With SevenNet-0 in SevenNet, the minimum optical phonon frequency and mean nearest-neighbour distance were calculated for 10 crystals that contain oxygen. The results are listed in the table.

| crystal | structure | min. optical phonon at Γ (cm⁻¹) | mean nearest-neighbour distance (Å) |
|---|---|---|---|
| Mg2Zn5O7 | Cm | 86.99 | 2.00 |
| BaAl2SnO6 | Imm2 | -109.06 | 2.00 |
| VBiO3 | R3m | -41.71 | 2.04 |
| ZrO2 | I4_1/amd | 130.80 | 2.10 |
| Sr2HfTiO6 | Pmm2 | -146.29 | 2.10 |
| FeNiO2 | P3m1 | -100.22 | 2.15 |
| NaLaHf2O6 | Amm2 | -37.29 | 2.15 |
| HfTaO4 | P4/mmm | -175.82 | 2.18 |
| BaNaZr2O6 | P4/mmm | -62.67 | 2.29 |
| Rb3CuO2 | R-3c | 39.65 | 2.36 |

For these crystals, the mean nearest-neighbour distance cannot be told from the minimum optical phonon frequency. No clear relation is found. Of these crystals, 3 contain hafnium. Their mean minimum optical phonon frequency is -119.80 cm⁻¹. For the others, it is -8.03 cm⁻¹. Negative values in the table stand for imaginary frequencies. Where such a value appears, the structure is not stable in the form given. It cannot be concluded from calculations of this kind that every crystal listed can be made. Some of them exist only on paper.